Films that contain cadmium: ionisation energy and mean nearest-neighbour distance

The calculations cover 13 films that contain cadmium. They were run with r2SCAN in VASP 6.6.1. The table collects the resulting ionisation energy and mean nearest-neighbour distance.

```json
[
  {"crystal": "ZnCdO2(11-20)", "crystal structure": "P3m1", "film": "5.1 Å", "ionisation energy (eV)": 5.871, "mean nearest-neighbour distance (Å)": 1.9631},
  {"crystal": "CdHgSeS(11-20)", "crystal structure": "R3m", "film": "8.5 Å", "ionisation energy (eV)": 5.889, "mean nearest-neighbour distance (Å)": 2.5205},
  {"crystal": "CdBiS2Br(100)", "crystal structure": "C2/m", "film": "6.6 Å", "ionisation energy (eV)": 5.222, "mean nearest-neighbour distance (Å)": 2.5782},
  {"crystal": "Cd2SeS(11-20)", "crystal structure": "R-3m", "film": "7.8 Å", "ionisation energy (eV)": 5.328, "mean nearest-neighbour distance (Å)": 2.5886},
  {"crystal": "ZnCdHgTe3(100)", "crystal structure": "Imm2", "film": "6.7 Å", "ionisation energy (eV)": 5.274, "mean nearest-neighbour distance (Å)": 2.7133},
  {"crystal": "BaCd2P2(11-20)", "crystal structure": "P-3m1", "film": "6.7 Å", "ionisation energy (eV)": 3.950, "mean nearest-neighbour distance (Å)": 2.7186},
  {"crystal": "CdPbTeSe(11-20)", "crystal structure": "R3m", "film": "8.5 Å", "ionisation energy (eV)": 5.078, "mean nearest-neighbour distance (Å)": 2.7345},
  {"crystal": "Zn2CdSeS2(11-20)", "crystal structure": "P3m1", "film": "3.9 Å", "ionisation energy (eV)": 6.255, "mean nearest-neighbour distance (Å)": 2.3128},
  {"crystal": "Mg3ZnCd2Te6(010)", "crystal structure": "Cm", "film": "6.8 Å", "ionisation energy (eV)": 5.649, "mean nearest-neighbour distance (Å)": 2.7169},
  {"crystal": "Zn2CdS3(100)", "crystal structure": "Cmc2_1", "film": "17.8 Å", "ionisation energy (eV)": 6.473, "mean nearest-neighbour distance (Å)": 2.3395},
  {"crystal": "Ga4CdSb4S(11-20)", "crystal structure": "R3m", "film": "6.4 Å", "ionisation energy (eV)": 5.006, "mean nearest-neighbour distance (Å)": 2.5612},
  {"crystal": "Cd2Pb3Se5(010)", "crystal structure": "C2/m", "film": "6.0 Å", "ionisation energy (eV)": 4.891, "mean nearest-neighbour distance (Å)": 2.7693},
  {"crystal": "MgZnCd3Te5(11-20)", "crystal structure": "R3m", "film": "6.8 Å", "ionisation energy (eV)": 5.585, "mean nearest-neighbour distance (Å)": 2.7266}
]
```

Crystals with a higher ionisation energy mostly have a smaller mean nearest-neighbour distance. This is a tendency, not a strict rule. One exception is MgZnCd3Te5(11-20) against Ga4CdSb4S(11-20). MgZnCd3Te5(11-20) has the higher ionisation energy (5.585 eV against 5.006 eV). Yet its mean nearest-neighbour distance is larger: 2.7266 Å against 2.5612 Å. Likewise, compare Mg3ZnCd2Te6(010) with CdBiS2Br(100). The ionisation energy of Mg3ZnCd2Te6(010) is 5.649 eV, and that of CdBiS2Br(100) is 5.222 eV. The higher ionisation energy belongs to Mg3ZnCd2Te6(010). The mean nearest-neighbour distance of Mg3ZnCd2Te6(010) is nevertheless larger, with 2.7169 Å against 2.5782 Å. The mean ionisation energy is 5.851 eV for the 6 crystals that contain zinc. It is 5.052 eV for the others.